The following table gives calculated values for the net spin moment per atom, degree of spin polarisation near the Fermi level and density of states near the Fermi level of 9 crystals of space group I4/mmm. The calculations were carried out in VASP 6.6.1 with SCAN. Before these calculations were made, the structures were relaxed with PBE. Only the mean atomic mass is not a calculated quantity here, as it follows from the formula.

| crystal | mean atomic mass (u) | net moment per atom (μB) | degree of spin polarisation (%) | DOS within 0.2 eV of the Fermi level (states/eV per atom) |
|---|---|---|---|---|
| Sr2VO4 | 41.45 | 0.143 | 97.4 | 0.3 |
| Sr2CrO4 | 41.60 | 0.286 | 100.0 | 0.4 |
| TmCo2Si2 | 68.59 | 0.365 | 49.9 | 0.8 |
| AlCo2Cu2 | 54.39 | 0.580 | 18.6 | 0.3 |
| Ni2PdPt | 104.72 | 0.648 | 64.1 | 1.0 |
| CoNi2Pd | 70.68 | 0.958 | 76.6 | 1.2 |
| BaCrSb2 | 108.21 | 0.991 | 83.7 | 0.4 |
| SrMnPb2 | 139.24 | 1.043 | 15.8 | 0.5 |
| BaMnSb2 | 108.95 | 1.185 | 45.8 | 0.5 |

- Of the crystals in the table, BaMnSb2 has the largest net spin moment per atom, 1.185 μB, and Sr2VO4 has the smallest, 0.143 μB.
- In most cases, a crystal whose mean atomic mass is higher also has a net spin moment per atom that is larger.
- The trend does not hold for TmCo2Si2 and AlCo2Cu2. Although the mean atomic mass of TmCo2Si2 is higher (68.59 u compared with 54.39 u), its net spin moment per atom of 0.365 μB is smaller than the 0.580 μB of AlCo2Cu2.